### A computational survey of defect formation energy, maximum shift of a host atom and outward shift of the neighbours in sulfur vacancies in crystals that contain sulfur

This table lists 18 sulfur vacancies in crystals that contain sulfur together with their defect formation energy, maximum shift of a host atom and outward shift of the neighbours, each computed with PET-OMat-S+D3(BJ) as implemented in UPET.

```
crystal	crystal structure	defect	defect formation energy (eV)	max. shift of a host atom (Å)	mean outward shift of neighbours (Å)
LuHS	P4/nmm	S vacancy, cell of 23 atoms	4.5	0.14	0.0
Rb2S	Pnma	S vacancy, cell of 23 atoms	4.2	0.17	0.1
MgZn3S4	P3m1	S vacancy (site 1 of 4), cell of 31 atoms	4.1	0.53	-0.2
Zn5CdS6	P3m1	S vacancy (site 6 of 6), cell of 35 atoms	4.0	0.68	-0.3
Al2SeS	–	S vacancy, sheet, cell of 35 atoms	3.9	0.23	-0.2
W4TeS7	P3m1	S vacancy (site 3 of 7), cell of 35 atoms	3.7	0.05	0.0
Hf3SeS5	Cm	S vacancy (site 3 of 5), cell of 26 atoms	3.7	0.27	0.3
WS2	P6_3/mmc	S vacancy, cell of 23 atoms	3.6	0.04	0.0
W3MoS8	P-6m2	S vacancy (site 4 of 4), cell of 47 atoms	3.6	0.04	0.0
GaS	R-3m	S vacancy, +2.4% biaxial strain in the (0001) plane, cell of 51 atoms	3.3	0.27	-0.2
Ga4SeS3	P3m1	S vacancy (site 2 of 3), cell of 31 atoms	3.1	0.20	-0.2
TiSnSeS3	P3m1	S vacancy (site 2 of 3), cell of 23 atoms	2.9	0.33	0.3
ZrTiS4	P3m1	S vacancy (site 3 of 4), cell of 23 atoms	2.5	0.27	0.3
PtSnS4	P2/m	S vacancy (next to 1 Pt and 2 Sn), cell of 23 atoms	2.0	0.72	0.0
Hf2Sn2Se5S3	Pm	S vacancy (site 3 of 3), cell of 23 atoms	1.9	0.41	0.1
PtS2	CdI2 type	S vacancy, cell of 26 atoms	1.5	0.04	0.0
ZnHgS2	Cm	S vacancy (next to 3 Hg and 1 Zn), +0.5% biaxial strain in the (10-10) plane, cell of 31 atoms	0.9	0.64	-0.3
CaS	R-3m	S vacancy, +1.2% biaxial strain in the (111) plane, cell of 31 atoms	0.6	0.02	0.0
```

Comparison of the outward shift of the neighbours with the defect formation energy reveals no consistent trend across these crystals. Across the table, the defect formation energy spans from 0.6 eV in the S vacancy in CaS up to 4.5 eV in the S vacancy in LuHS. The defects considered are neutral, with formation energies referenced to exchange of atoms with the elemental phases.